### Comparing elastic constant C33, elastic constant C44 and formation energy across crystals of space group P3m1 that contain tungsten

In this section we compare 16 crystals of space group P3m1 that contain tungsten. With PET-OMat-S in UPET, we calculate their elastic constant C33, elastic constant C44 and formation energy, which the table lists.

| crystal | C33 (GPa) | C44 (GPa) | formation energy (eV/atom) |
|---|---|---|---|
| Cr2WMoN4 | 699.9 | 176.2 | -0.491 |
| TaNbW | 306.6 | 6.4 | 0.306 |
| TiTa2Co8W | 353.8 | 72.5 | -0.185 |
| ZrAl2W3C2 | 277.3 | 119.4 | -0.208 |
| TiWSiC3 | 382.4 | 28.9 | 0.117 |
| AlWN2 | 495.6 | 78.3 | -0.696 |
| VWN2 | 781.9 | 231.5 | -0.752 |
| HfWB | 327.7 | 72.5 | -0.246 |
| HfAl2W3C2 | 283.6 | 122.2 | -0.219 |
| TiTa2WC2N2 | 562.3 | 158.3 | -0.589 |
| Nb2Fe8WMo | 281.6 | 79.3 | -0.065 |
| TiAl2W3C2 | 304.8 | 118.5 | -0.257 |
| V3Al2WC2 | 305.3 | 132.2 | -0.439 |
| Cr2W2P3N | 382.5 | 129.8 | -0.303 |
| WSiN2 | 477.6 | 135.2 | -0.602 |
| Ta4WCN4 | 693.2 | 166.9 | -0.858 |

Crystals with a higher elastic constant C44 tend to have a lower formation energy. Compared with AlWN2, Cr2W2P3N goes against the trend. It has a higher elastic constant C44, 129.8 GPa instead of 78.3 GPa, and still its formation energy of -0.303 eV/atom is higher than the -0.696 eV/atom of AlWN2. The series TiAl2W3C2 -0.257 eV/atom, ZrAl2W3C2 -0.208 eV/atom, HfAl2W3C2 -0.219 eV/atom replaces one element by the next one down its group, yet the formation energy does not change in one direction throughout.